## Crystals of two elements: volume per atom, density and shortest interatomic distance

Using PBEsol in the unnamed code, I worked out the volume per atom, density and shortest interatomic distance for 15 crystals of two elements, and these calculated values make up the table below.

```
crystal     structure  volume per atom (Å³)  density (g/cm³)  shortest distance (Å)
CuAu3      Cu3Au type                  15.7             17.3                   2.81
ScCu        CsCl type                  16.5              5.4                   2.78
NbAs        CsCl type                  16.1              8.7                   2.75
Hg4Pt           Im-3m                  24.2             13.7                   2.70
ScCu2          I4/mmm                  14.5              6.6                   2.62
SrO         rock salt                  16.8              5.1                   2.56
TaSe2          rutile                  22.6              8.3                   2.52
MgZn2        P6_3/mmc                  15.9              5.4                   2.52
GeS2     2H-MoS2 type                  17.2              4.4                   2.48
SiSe2            Ibam                  28.6              3.6                   2.29
Ag2O            Pn-3m                  17.4              7.4                   2.04
TiO2           rutile                  10.3              4.3                   1.94
Cu3N            Pm-3m                  13.3              6.4                   1.88
SrB6            Pm-3m                  10.4              3.5                   1.69
SiO2           P3_121                  12.8              2.6                   1.62
```

CuAu3 comes out with the largest shortest interatomic distance in the table, 2.81 Å, whilst SiO2 has the smallest shortest interatomic distance, 1.62 Å. There is a general tendency for the density to be higher where the shortest interatomic distance is larger. SrO and Ag2O are a case where the tendency fails, since SrO has the larger shortest interatomic distance (2.56 Å compared with 2.04 Å) but a density that is lower (5.1 g/cm³ compared with 7.4 g/cm³). Likewise, ScCu has a larger shortest interatomic distance than TaSe2 (2.78 Å and 2.52 Å respectively), but the density of ScCu is lower, with 5.4 g/cm³ against 8.3 g/cm³.